**Computed Young's modulus, Poisson's ratio and elastic constant C33 across crystals that contain arsenic**

For 17 crystals that contain arsenic, the Young's modulus, Poisson's ratio and elastic constant C33 were calculated with PBEsol using VASP 6.6.1, and the table gives the results.

```
crystal     structure  Young's modulus (GPa)  Poisson's ratio  C33 (GPa)
KZnAs        P6_3/mmc                  60.63            0.214         42
Al3BiSbAs        P3m1                  71.32            0.279        106
Al3SbAs2        I-4m2                  88.88            0.272         95
CsSr2AsI2       P-6m2                  32.44            0.264         48
In4Sb3As        P-4m2                  55.84            0.295         64
AlIn4As5          R3m                  71.45            0.292        110
B3SbAs2         I-4m2                 253.62            0.166        245
Al3Ga2AsP4        R3m                 118.29            0.263        164
B3BiSbAs         P3m1                 198.70            0.183        248
Ca3Ag3As2P      P-62m                 109.35            0.248        128
AlBSbAs           R3m                 131.89            0.234        190
ScGaAsP          P3m1                  34.99            0.411         83
Ga2CuAsS2       I-4m2                  98.08            0.293        111
Al3GaBiAs3        R3m                  80.05            0.281        121
HfTiAsC        P4/mmm                 259.29            0.241        462
NaTiAs         P4/nmm                  51.47            0.310         58
B2AsP           P-4m2                 329.39            0.146        309
```

The highest Poisson's ratio in the table belongs to ScGaAsP, at 0.411, and the lowest to B2AsP, at 0.146. In most pairs, the crystal with the higher Poisson's ratio has the lower Young's modulus. Ga2CuAsS2 and KZnAs run against this tendency: Ga2CuAsS2 has the higher Poisson's ratio (0.293 against 0.214), yet its Young's modulus is higher, 98.08 GPa against 60.63 GPa. The 4 crystals that contain boron have a mean Poisson's ratio of 0.182, the others one of 0.282.